Bulk moduli of crystals of space group P6_3/mmc

For 9 crystals of space group P6_3/mmc the table gives bulk moduli. The numbers were calculated with LDA, run in the unnamed plane-wave code. The mean atomic mass is not a calculated result. It follows directly from the formula.

```
crystal,bulk modulus (GPa),mean atomic mass (u)
PdSb,131,114.1
TaCo3,296,89.4
Mg3Ir,88,66.3
Mg2Sn,50,55.8
SrO,83,51.8
ZrC,245,51.6
TiS,162,40.0
CaO,103,28.0
MgO,142,20.2
```

Plot bulk modulus against mean atomic mass for this set and you get a scatter without an obvious trend. Compare SrO and ZrC: the mean atomic mass is almost equal (51.8 u against 51.6 u), the bulk modulus is not (83 GPa against 245 GPa).